Notes on mean nearest-neighbour distance, maximum zone-centre phonon frequency without LO shift, density and minimum optical phonon frequency in crystals of space group P4/mmm

The table lists mean nearest-neighbour distance, maximum zone-centre phonon frequency without LO shift, density and minimum optical phonon frequency for 14 crystals of space group P4/mmm, all calculated with PET-OMat-S in UPET.

```json
[
  {"crystal": "CsRbCa2Cl6", "mean nearest-neighbour distance (Å)": 2.94, "max. phonon at Γ, no LO shift (cm⁻¹)": 249.78, "density (g/cm³)": 2.63, "min. optical phonon at Γ (cm⁻¹)": 13.95},
  {"crystal": "Ca3FeCu2O6", "mean nearest-neighbour distance (Å)": 2.09, "max. phonon at Γ, no LO shift (cm⁻¹)": 600.09, "density (g/cm³)": 4.51, "min. optical phonon at Γ (cm⁻¹)": 73.73},
  {"crystal": "GeSnTeSe", "mean nearest-neighbour distance (Å)": 3.00, "max. phonon at Γ, no LO shift (cm⁻¹)": 97.57, "density (g/cm³)": 5.91, "min. optical phonon at Γ (cm⁻¹)": -122.99},
  {"crystal": "TiAlCu2", "mean nearest-neighbour distance (Å)": 2.59, "max. phonon at Γ, no LO shift (cm⁻¹)": 277.25, "density (g/cm³)": 6.06, "min. optical phonon at Γ (cm⁻¹)": 143.22},
  {"crystal": "Al3Cu2Rh", "mean nearest-neighbour distance (Å)": 2.59, "max. phonon at Γ, no LO shift (cm⁻¹)": 341.12, "density (g/cm³)": 6.43, "min. optical phonon at Γ (cm⁻¹)": 110.87},
  {"crystal": "Fe2CoSi", "mean nearest-neighbour distance (Å)": 2.45, "max. phonon at Γ, no LO shift (cm⁻¹)": 349.41, "density (g/cm³)": 7.38, "min. optical phonon at Γ (cm⁻¹)": 165.15},
  {"crystal": "CrMoN2", "mean nearest-neighbour distance (Å)": 2.09, "max. phonon at Γ, no LO shift (cm⁻¹)": 449.87, "density (g/cm³)": 7.72, "min. optical phonon at Γ (cm⁻¹)": -223.50},
  {"crystal": "LaGa5Ir", "mean nearest-neighbour distance (Å)": 2.75, "max. phonon at Γ, no LO shift (cm⁻¹)": 212.18, "density (g/cm³)": 8.08, "min. optical phonon at Γ (cm⁻¹)": 69.71},
  {"crystal": "FeCoNi6", "mean nearest-neighbour distance (Å)": 2.48, "max. phonon at Γ, no LO shift (cm⁻¹)": 275.18, "density (g/cm³)": 8.89, "min. optical phonon at Γ (cm⁻¹)": 151.07},
  {"crystal": "Fe5Co2Ni2Pt", "mean nearest-neighbour distance (Å)": 2.48, "max. phonon at Γ, no LO shift (cm⁻¹)": 255.12, "density (g/cm³)": 9.83, "min. optical phonon at Γ (cm⁻¹)": 69.47},
  {"crystal": "LiPd2Bi", "mean nearest-neighbour distance (Å)": 2.83, "max. phonon at Γ, no LO shift (cm⁻¹)": 363.51, "density (g/cm³)": 9.92, "min. optical phonon at Γ (cm⁻¹)": 82.35},
  {"crystal": "TaMn6PtN2", "mean nearest-neighbour distance (Å)": 2.08, "max. phonon at Γ, no LO shift (cm⁻¹)": 602.39, "density (g/cm³)": 10.68, "min. optical phonon at Γ (cm⁻¹)": 85.70},
  {"crystal": "TiTa2Co9", "mean nearest-neighbour distance (Å)": 2.54, "max. phonon at Γ, no LO shift (cm⁻¹)": 275.16, "density (g/cm³)": 11.01, "min. optical phonon at Γ (cm⁻¹)": 98.41},
  {"crystal": "Nb2Ru9Mo", "mean nearest-neighbour distance (Å)": 2.72, "max. phonon at Γ, no LO shift (cm⁻¹)": 198.00, "density (g/cm³)": 11.25, "min. optical phonon at Γ (cm⁻¹)": 90.05}
]
```

In crystals whose maximum zone-centre phonon frequency without LO shift is higher, the mean nearest-neighbour distance is mostly smaller. The trend fails for LiPd2Bi and Fe5Co2Ni2Pt. Although the maximum zone-centre phonon frequency without LO shift of LiPd2Bi is higher (363.51 cm⁻¹, against 255.12 cm⁻¹), its mean nearest-neighbour distance is larger, at 2.83 Å against 2.48 Å. GeSnTeSe has the largest mean nearest-neighbour distance, at 3.00 Å. TaMn6PtN2 has the smallest, at 2.08 Å.

The table gives imaginary frequencies as negative numbers. A structure with such a mode is not stable in this form. Not all of these crystals need be possible to make. The calculations do not settle that, and some exist only on paper.